Calculations with PET-OMat-S in UPET 0.3.1 gave the density and elastic constant C44 of 18 crystals that contain mercury, which are collected in the table below.

```
crystal,density (g/cm³),C44 (GPa)
Zn2NiHg (P4/mmm),10.2,3
Cs2HgPbBr6 (P4/mmm),4.8,6
CsHg4As3 (P4/mmm),8.2,6
MgHg4Te2Se3 (R3m),6.7,11
Hg4Te2SeS (P3m1),7.4,12
Cd2HgTe2S (P3m1),6.0,13
Cd5HgSe4S2 (P3m1),5.5,14
GdAgHgPt (F-43m),12.8,14
Zn2Hg2TeS3 (P3m1),6.1,15
Mg2Cd2HgS5 (P3m1),4.2,17
Zn5HgTe4Se2 (P3m1),5.8,17
SrHg (CsCl type),7.4,17
HgSiPN (P3m1),6.4,19
GaAgHg2S4 (I-42m),6.0,25
BeHgS2 (R3m),5.7,30
Zn2HgS3 (I-4m2),5.3,37
CaFe4HgO8 (R3m),5.6,44
HgRu2Si (P4/mmm),11.9,65
```

The density ranged from 4.2 g/cm³ for Mg2Cd2HgS5 to 12.8 g/cm³ for GdAgHgPt. Across these crystals, the elastic constant C44 varied without any evident pattern with respect to the density. With almost the same density (5.5 g/cm³ against 5.6 g/cm³), Cd5HgSe4S2 and CaFe4HgO8 still differed markedly in elastic constant C44 (14 GPa against 44 GPa).